The volume per atom and minimum optical phonon frequency of crystals of two elements

For this report I calculated the volume per atom and minimum optical phonon frequency of 8 crystals of two elements, using SevenNet-l3i5 in SevenNet 0.13.0, and the results are gathered in the table below.

| crystal | structure | volume per atom (Å³) | min. optical phonon at Γ (cm⁻¹) |
|---|---|---|---|
| AlMo2 | fluorite | 18.4 | -89 |
| Cu5Sn3 | P-6m2 | 17.1 | -32 |
| Na3As | P6_3/mmc | 25.4 | 58 |
| Ta6Nb | C2/m | 18.3 | 71 |
| TiAu | P4/nmm | 17.2 | 73 |
| AlMo3 | Immm | 15.6 | 93 |
| Ni2Pd | Immm | 12.5 | 139 |
| Fe3Si | Fm-3m | 11.0 | 178 |

Broadly speaking, the minimum optical phonon frequency falls as the volume per atom rises, though there are some exceptions. Ta6Nb and Cu5Sn3 are a case where the tendency fails, since Ta6Nb has the larger volume per atom (18.3 Å³ compared with 17.1 Å³) but a minimum optical phonon frequency that is higher (71 cm⁻¹ compared with -32 cm⁻¹).

In the table above, a negative phonon frequency is used to denote an imaginary frequency, which indicates that the structure is not stable in this form.